Calculated values of formation energy and density of states near the Fermi level for crystals that contain nickel

Listed below are 7 crystals that contain nickel. For each, the formation energy and density of states near the Fermi level were obtained by calculation with PBE in GPAW.

```
crystal             formation energy (eV/atom)  DOS within 0.2 eV of the Fermi level (states/eV per atom)
Ni3Pd (Pmmn)                              0.06                                                       2.02
Mn3Co3Ni4 (P4mm)                          0.04                                                       1.32
CoNi3Pt2 (C2/m)                          -0.04                                                       1.28
CdNiAu3Se4 (P-43m)                        0.02                                                       0.71
In3Ni4Ag3 (P2/m)                          0.05                                                       0.60
Al4Ni3 (C2/m)                            -0.40                                                       0.51
AlNiCu (I4mm)                            -0.34                                                       0.46
```

A higher density of states near the Fermi level goes, as a rule, with a higher formation energy. An exception is CoNi3Pt2 compared with In3Ni4Ag3. Although CoNi3Pt2 has the higher density of states near the Fermi level, 1.28 states/eV per atom against 0.60 states/eV per atom, its formation energy of -0.04 eV/atom is lower than the 0.05 eV/atom of In3Ni4Ag3. The density of states near the Fermi level ranges from 0.46 states/eV per atom for AlNiCu to 2.02 states/eV per atom for Ni3Pd.